This entry collects calculated values of the band gap and effective electron mass for 12 crystals that contain tin. All calculations were carried out in VASP 6.6.1 at the mBJ level. The calculations start from structures that had already been relaxed at the PBEsol level.

```
crystal               band gap (eV)  electron mass (mₑ)
SnSiO4 (C2/m)                  3.93                 0.4
CsRbSnI6 (F-43m)               0.58                 0.3
OsSnSe (Pmn2_1)                0.77                 0.7
K2Sn2Se5 (C2/c)                1.54                 0.6
SnO2 (I-42d)                   4.49                 0.7
HfSn3O8 (C222)                 4.35                 0.4
HfSi2SnO8 (Imm2)               4.66                 0.4
ZrHfSn2Pb4O12 (Amm2)           3.39                 0.5
Mg2SnS3 (P-3m1)                1.56                 0.5
Mg2SiSnO6 (R3)                 5.37                 0.5
Na2ZnSnO4 (P-1)                3.83                 0.5
SiGeSn2O8 (Pmmm)               2.89                 0.3
```

The band gap does not appear to follow the effective electron mass in any systematic way for the crystals listed here. Of the crystals listed, 8 contain oxygen. Their band gap averages 4.11 eV, while the remaining crystals average 1.11 eV.